A table of maximum atomic spin moments for crystals that contain germanium

This table gives calculated maximum atomic spin moments for 14 crystals that contain germanium. The calculations used TPSS and were run in VASP. The structures come from an earlier relaxation with PBE. Mean atomic masses were taken from the formulas rather than calculated.

| crystal | structure | max. spin moment of an atom (μB) | mean atomic mass (u) |
|---|---|---|---|
| LaMn2Ge2 | I4/mmm | 2.287 | 78.8 |
| HfFe6Ge6 | P6/mmm | 2.031 | 73.0 |
| LaMn2Ge2C | P4/mmm | 0.702 | 67.7 |
| NbFe6Ge6 | P6/mmm | 2.119 | 66.4 |
| ZrFe6Ge6 | P6/mmm | 2.060 | 66.3 |
| Fe5NiGeSn | Amm2 | 2.394 | 66.2 |
| Mn5NiGeSn | Amm2 | 2.079 | 65.6 |
| Mn2CdFe4Ge | R-3m | 2.008 | 64.8 |
| TiFe6Ge6 | P6/mmm | 2.042 | 63.0 |
| FeNiGe | P6_3/mmc | 2.430 | 62.4 |
| Cr3Fe3Ge2 | P-6m2 | 1.967 | 58.6 |
| Co5Si3Ge2 | P4/mmm | 0.760 | 52.4 |
| Ti3Co3Si2Ge | P-6 | 0.200 | 49.9 |
| MnGeS2 | C2/m | 4.215 | 47.9 |

Knowing the maximum atomic spin moment of a crystal in this table says little about its mean atomic mass. Swapping one element for the next one down its group does not move the maximum atomic spin moment the same way each time: TiFe6Ge6 2.042 μB, ZrFe6Ge6 2.060 μB, HfFe6Ge6 2.031 μB.